### Point defects in crystals that contain bromine: calculated outward shift of the neighbours and maximum shift of a host atom

This table collects the calculated outward shift of the neighbours and maximum shift of a host atom of 16 point defects in crystals that contain bromine. UPET 0.3.1 serves for all calculations, which use PET-OMat-S.

| crystal | crystal structure | defect | mean outward shift of neighbours (Å) | max. shift of a host atom (Å) |
|---|---|---|---|---|
| ZrBrCl | P4/nmm | Cl vacancy, cell of 23 atoms | −0.929 | 0.932 |
| CsAlBr4 | Pnma | Br vacancy (site 2 of 3), cell of 23 atoms | −0.154 | 0.928 |
| Na2BrN | P-6m2 | Na vacancy (next to 3 Br, 3 N and 3 Na), cell of 31 atoms | −0.018 | 0.233 |
| LiCrAsBr | P3m1 | Cr-on-Li antisite, cell of 36 atoms | −0.010 | 0.128 |
| Mg4AsBr3Cl2 | P-62m | Mg vacancy (next to 2 As and 3 Br), cell of 29 atoms | 0.081 | 0.183 |
| AgBr | rock salt | Ag vacancy, cell of 31 atoms | 0.095 | 0.095 |
| SrCaBr4 | R-3m | Sr vacancy, cell of 23 atoms | 0.109 | 0.134 |
| NaBiBr2F2 | P4mm | Na vacancy, +2% biaxial strain in the (001) plane, cell of 23 atoms | 0.120 | 0.122 |
| KSn2Br5 | I4/mcm | Br vacancy (4-fold site), cell of 31 atoms | 0.136 | 0.700 |
| Cs2BrCl | P4/mmm | Cs vacancy, cell of 31 atoms | 0.142 | 0.216 |
| Bi4BrCl3O4 | Amm2 | Bi vacancy (site 2 of 3), cell of 23 atoms | 0.201 | 0.321 |
| CsKIBr | Pmm2 | K vacancy, +1% biaxial strain in the (100) plane, cell of 31 atoms | 0.253 | 0.672 |
| Mg2SnBr6 | – | Sn-on-Mg antisite, sheet, cell of 27 atoms | 0.264 | 0.537 |
| CaMgAsBr | Pmm2 | Mg vacancy, cell of 31 atoms | 0.292 | 0.297 |
| CsLiBr2 | P4/nmm | Br vacancy (6-fold site), cell of 31 atoms | 0.493 | 0.493 |
| MoSBr | F-43m | Br-on-Mo antisite, cell of 24 atoms | 0.549 | 0.621 |

The largest maximum shift of a host atom belongs to the Cl vacancy in ZrBrCl (0.932 Å) and the smallest maximum shift of a host atom to the Ag vacancy in AgBr (0.095 Å). No systematic connection between maximum shift of a host atom and outward shift of the neighbours appears in these data.